Take 8 crystals that contain lanthanum. Their density, volume per atom and minimum direct gap, as listed below, were obtained from r2SCAN+D3(BJ) calculations in the unnamed plane-wave code. One column is different. The mean atomic mass comes from the formula, not from the calculations.

| crystal | density (g/cm³) | volume per atom (Å³) | mean atomic mass (u) | minimum direct gap (eV) |
|---|---|---|---|---|
| LaGaO3 (R-3c) | 7.3 | 11.68 | 51 | 4.700 |
| La2O3 (Ia-3) | 5.9 | 18.27 | 65 | 4.058 |
| LaSO (Cmce) | 5.4 | 19.31 | 62 | 2.372 |
| NaSr2LaTi4O12 (P-42m) | 5.1 | 11.63 | 36 | 2.303 |
| Na2La2Ti3O10 (I4/mmm) | 5.0 | 12.27 | 37 | 2.710 |
| LiLaTi2O6 (P4/mmm) | 4.9 | 11.49 | 34 | 2.671 |
| La2Si2O7 (P2_1/m) | 4.6 | 14.66 | 41 | 5.530 |
| LaYO3 (P-6m2) | 4.5 | 20.54 | 55 | 2.593 |

Put the mean atomic mass next to the volume per atom. Where the mean atomic mass is higher, the volume per atom is mostly larger as well. Not every pair follows this. For La2O3, the mean atomic mass is 65 u, above the 55 u of LaYO3. But the volume per atom of La2O3 is 18.27 Å³, which is smaller than the 20.54 Å³ of LaYO3.